I calculated the effective electron mass, density and effective hole mass of 6 crystals that contain tin with SCAN in GPAW and list the results in the table below.

| crystal | structure | electron mass (mₑ) | density (g/cm³) | hole mass (mₑ) |
|---|---|---|---|---|
| SnC | zinc blende | 0.08 | 6.785 | 0.2 |
| CsSnBr3 | cubic perovskite | 0.13 | 4.120 | 0.1 |
| SiSn | zinc blende | 0.14 | 4.512 | 0.1 |
| HfSnO3 | cubic perovskite | 0.26 | 8.245 | 0.4 |
| SnSiO4 | Cmmm | 0.30 | 5.933 | 1.4 |
| MgSn2SeS2 | I4/mmm | 0.30 | 4.719 | 0.2 |

Crystals with a larger effective hole mass tend to have a higher density as well. Compare SnSiO4 and SnC. The effective hole mass of SnSiO4 is larger (1.4 mₑ against 0.2 mₑ), but its density is lower (5.933 g/cm³ against 6.785 g/cm³), contrary to the tendency. At the upper end of the density values lies HfSnO3 with 8.245 g/cm³. At the lower end lies CsSnBr3 with 4.120 g/cm³.